# Results for crystals that contain oxygen: elastic constant C44 and transverse speed of sound

Calculations with PET-OMat-S in UPET provided the elastic constant C44 and transverse speed of sound of the 8 crystals that contain oxygen collected in the following table.

| crystal | structure | C44 (GPa) | transverse speed of sound (km/s) |
|---|---|---|---|
| Ba2TiTaO6 | P4/mmm | 94.4 | 3.65 |
| Mg2Re2O7 | Fd-3m | 69.7 | 3.20 |
| AlFe2BiO6 | R3 | 63.0 | 3.21 |
| MoPbO3 | cubic perovskite | 50.7 | 2.22 |
| SrYFe2O5 | P4/mmm | 45.1 | 3.26 |
| La2FeO4 | I4/mmm | 40.6 | 2.65 |
| MgCd3Co2O6 | P31m | 23.2 | 2.20 |
| CaWO4 | I4_1/a | 22.2 | 1.75 |

As a rule, though with some deviations, the crystals whose elastic constant C44 is higher are also those whose transverse speed of sound is higher. One deviation concerns Mg2Re2O7 and SrYFe2O5. The elastic constant C44 is higher for Mg2Re2O7, at 69.7 GPa against 45.1 GPa, but the transverse speed of sound of Mg2Re2O7, 3.20 km/s, is lower than that of SrYFe2O5, 3.26 km/s.